Scope: 18 films that contain oxygen. Quantities: band gap and electron affinity. Method: vdW-DF-C09, run in SIESTA. The geometries used here come from an earlier relaxation with PBEsol.

```
crystal          crystal structure    film  band gap (eV)  electron affinity (eV)
Al2O3(0001)                   R-3c  13.0 Å          5.008                    1.76
ScAlO3(11-20)                  R3c  10.1 Å          3.886                    2.84
LiHC2O2(010)                   P-1   9.4 Å          2.939                    3.27
SrZnO2(001)                   Pnma   5.6 Å          2.571                    2.59
LiTaO3(11-20)                  R3c  10.3 Å          3.415                    3.42
Li3Al2GaO6(010)               C2/m   8.5 Å          3.413                    2.72
Mg3ZnO4(11-20)                R-3m   7.5 Å          1.388                    3.00
Ta2O5(010)                    Pmmn   6.5 Å          1.769                    3.65
GaInO3(0001)                   R-3   4.7 Å          1.358                    4.03
Li4TaAlO6(010)                Amm2  10.3 Å          3.202                    1.99
Bi4PClO4(010)                 C2/m   7.7 Å          1.001                    3.47
TaNbO5(010)                     Cm   9.6 Å          1.956                    4.06
BaZnO2(10-10)               P3_121  17.0 Å          2.043                    1.59
HfO2(001)                 P4_2/mnm   6.4 Å          4.272                    2.09
In2O3(100)                    Pbcn   4.0 Å          0.867                    5.19
Cu2O(111)                    Pn-3m   4.9 Å          0.836                    4.58
TiO2(001)                 I4_1/amd   7.2 Å          1.548                    4.58
AlInCu2O4(010)                C2/m   7.6 Å          0.335                    4.47
```

Most crystals with a larger electron affinity show a smaller band gap. One exception is ScAlO3(11-20) against BaZnO2(10-10): ScAlO3(11-20) has the larger electron affinity (2.84 eV against 1.59 eV), yet its band gap is larger (3.886 eV against 2.043 eV). The comparison of LiTaO3(11-20) with SrZnO2(001) gives another exception. The values of electron affinity are 3.42 eV for LiTaO3(11-20) and 2.59 eV for SrZnO2(001), and those of band gap are 3.415 eV and 2.571 eV. The electron affinity of LiTaO3(11-20) is thus larger, while its band gap is larger. Averaged over the 3 crystals that contain indium, the electron affinity is 4.56 eV. Over the remaining crystals it is 3.04 eV.